Computed effective electron mass and formation energy across crystals of four elements

For 18 crystals of four elements, we calculated effective electron mass and formation energy with revPBE+D3(BJ), using CP2K. The results are given in the following table.

```
crystal              electron mass (mₑ)  formation energy (eV/atom)
SnPbSbP (R3m)                      0.36                        0.20
SnPbAsP (R3m)                      0.37                        0.15
Al3B2As3P2 (Imm2)                  0.36                       -0.12
CdPbTeSe (P3m1)                    0.35                       -0.24
Ag5PS4I2 (Amm2)                    0.20                       -0.30
Cs4ZnAsP (R3m)                     0.29                       -0.32
Al2InAsP2 (P3m1)                   0.34                       -0.33
Rb4ZnAsP (R3m)                     0.26                       -0.34
RbNaI2O8 (R-3m)                    0.65                       -0.36
CsNaI2O8 (R-3m)                    0.70                       -0.37
MgZnCd2Te4 (I-4)                   0.11                       -0.41
Zn2Cd3SeS4 (R3m)                   0.13                       -0.72
Zn5CdSeS5 (P3m1)                   0.16                       -0.83
AlGa2InS6 (R3)                     0.12                       -0.87
Rb2SnPbBr6 (P4/mmm)                0.16                       -1.45
Rb2SnPbCl6 (P4/mmm)                0.23                       -1.60
Cs2LiInCl6 (P4/mmm)                0.63                       -1.79
Cs2Li2Br3Cl (P4mm)                 0.38                       -1.97
```

Comparing the formation energy with the effective electron mass across the table reveals no consistent pattern. The effective electron mass ranges from 0.11 mₑ for MgZnCd2Te4 to 0.70 mₑ for CsNaI2O8. Among the entries, 3 contain iodine. Their mean effective electron mass is 0.52 mₑ, compared with 0.28 mₑ for the rest.